# Computed defect formation energy, maximum shift of a host atom, density of states near the Fermi level and outward shift of the neighbours of selected point defects in crystals that contain niobium

The table lists the defect formation energy, maximum shift of a host atom, density of states near the Fermi level and outward shift of the neighbours of 6 point defects in crystals that contain niobium, calculated with PBEsol in VASP.

```json
[
  {"crystal": "NbCo2", "crystal structure": "cubic Laves", "defect": "Nb vacancy, cell of 23 atoms", "defect formation energy (eV)": 1.897, "max. shift of a host atom (Å)": 0.31, "DOS within 0.4 eV of the Fermi level (states/eV per atom)": 1.43, "mean outward shift of neighbours (Å)": -0.053},
  {"crystal": "TiNbRu2O8", "crystal structure": "Cmm2", "defect": "Ru vacancy (site 1 of 2), cell of 23 atoms", "defect formation energy (eV)": 3.551, "max. shift of a host atom (Å)": 0.28, "DOS within 0.4 eV of the Fermi level (states/eV per atom)": 0.43, "mean outward shift of neighbours (Å)": 0.138},
  {"crystal": "Nb2W2C3", "crystal structure": "I4/mmm", "defect": "C vacancy (next to 4 Nb and 2 W), cell of 34 atoms", "defect formation energy (eV)": 0.487, "max. shift of a host atom (Å)": 0.15, "DOS within 0.4 eV of the Fermi level (states/eV per atom)": 0.47, "mean outward shift of neighbours (Å)": -0.016},
  {"crystal": "NbMoB4", "crystal structure": "Pmmm", "defect": "B vacancy (site 1 of 2), cell of 23 atoms", "defect formation energy (eV)": 0.174, "max. shift of a host atom (Å)": 0.08, "DOS within 0.4 eV of the Fermi level (states/eV per atom)": 0.36, "mean outward shift of neighbours (Å)": -0.002},
  {"crystal": "TaNbCo4", "crystal structure": "F-43m", "defect": "Co vacancy, cell of 23 atoms", "defect formation energy (eV)": 2.324, "max. shift of a host atom (Å)": 0.07, "DOS within 0.4 eV of the Fermi level (states/eV per atom)": 1.47, "mean outward shift of neighbours (Å)": -0.060},
  {"crystal": "TaNb4N5", "crystal structure": "P-6m2", "defect": "Ta-on-Nb antisite (site 1 of 2), cell of 40 atoms", "defect formation energy (eV)": 0.029, "max. shift of a host atom (Å)": 0.01, "DOS within 0.4 eV of the Fermi level (states/eV per atom)": 0.12, "mean outward shift of neighbours (Å)": -0.009}
]
```

The density of states near the Fermi level of the Co vacancy in TaNbCo4, 1.47 states/eV per atom, is the maximum of the set. The minimum, 0.12 states/eV per atom, belongs to the Ta-on-Nb antisite in TaNb4N5. In most cases the density of states near the Fermi level is lower where the outward shift of the neighbours is larger. The Ru vacancy in TiNbRu2O8 deviates from this trend: its outward shift of the neighbours (0.138 Å) exceeds that of the Ta-on-Nb antisite in TaNb4N5 (−0.009 Å), yet its density of states near the Fermi level (0.43 states/eV per atom) is higher than that of the Ta-on-Nb antisite in TaNb4N5 (0.12 states/eV per atom).

Only neutral defects are considered. Atoms added or removed are taken from or returned to the pure elements.